The table lists the formation energy, density of states near the Fermi level and volume per atom of 12 crystals of three elements. All values were calculated with PBEsol in VASP.

| crystal | structure | formation energy (eV/atom) | DOS within 0.2 eV of the Fermi level (states/eV per atom) | volume per atom (Å³) |
|---|---|---|---|---|
| HfNbO4 | I-4m2 | −3.0573 | 0.70 | 13.36 |
| TaCrS4 | Cmmm | −0.7546 | 0.41 | 18.41 |
| HfTi2N3 | I4/mmm | −1.9426 | 0.36 | 10.12 |
| Cd4Sn3Pb | I-42m | 0.1181 | 0.56 | 25.77 |
| La2Al3Sn | Pmm2 | −0.5574 | 0.43 | 25.20 |
| InNi2Sb | Pmn2_1 | −0.1947 | 0.38 | 16.05 |
| SiSnSe | P4/nmm | −0.0129 | 0.29 | 21.62 |
| MgCuBi | P4/nmm | −0.0848 | 0.20 | 20.79 |
| Cd3AsP | Pmm2 | 0.0374 | 0.11 | 24.17 |
| SrZrAl8 | C2/m | −0.1326 | 0.45 | 19.89 |
| ScTiO3 | R3m | −2.9804 | 0.45 | 11.81 |
| In2Ni3Pd | I4mm | −0.1315 | 0.52 | 14.95 |

The largest volume per atom belongs to Cd4Sn3Pb (25.77 Å³), the smallest volume per atom to HfTi2N3 (10.12 Å³). Ordering the crystals by rising volume per atom puts them roughly in order of rising formation energy too. Compare La2Al3Sn and MgCuBi. The volume per atom is 25.20 Å³ for La2Al3Sn and 20.79 Å³ for MgCuBi, so La2Al3Sn has the larger volume per atom. Still, its formation energy of −0.5574 eV/atom is lower than the −0.0848 eV/atom of MgCuBi. Here is a further case. HfTi2N3 has a volume per atom of 10.12 Å³ and a formation energy of −1.9426 eV/atom. HfNbO4 has a larger volume per atom of 13.36 Å³, yet its formation energy is lower, at −3.0573 eV/atom.